# Lattice parameter c and volume per atom across crystals of space group R3 that contain oxygen

Here 11 crystals of space group R3 that contain oxygen appear with their lattice parameter c and volume per atom, each computed with PBE using SIESTA.

\begin{tabular}{lrr}
\hline
crystal & c (Å) & volume per atom (Å³) \\
\hline
Sc3AlO6 & 13.94 & 11.059 \\
TiAl3O6 & 13.33 & 9.351 \\
TiFe2BiO6 & 14.31 & 11.869 \\
Mg2TiGeO6 & 13.98 & 10.491 \\
HfZn2SnO6 & 14.31 & 11.871 \\
Sc2GaInO6 & 14.18 & 11.827 \\
ScAlGaInO6 & 14.14 & 11.082 \\
ScIn3O6 & 14.72 & 13.132 \\
Zn2GePbO6 & 14.10 & 11.613 \\
Al2GaInO6 & 13.45 & 10.081 \\
NaLiBi2O6 & 14.67 & 13.569 \\
\hline
\end{tabular}

Crystals with a larger volume per atom mostly have a larger lattice parameter c as well. Sc3AlO6 and Mg2TiGeO6 go against this tendency: Sc3AlO6 has the larger volume per atom (11.059 Å³ against 10.491 Å³), yet its lattice parameter c is smaller (13.94 Å against 13.98 Å).

Since PBE usually gives slightly larger volumes than measured, the calculated densities tend to be slightly low.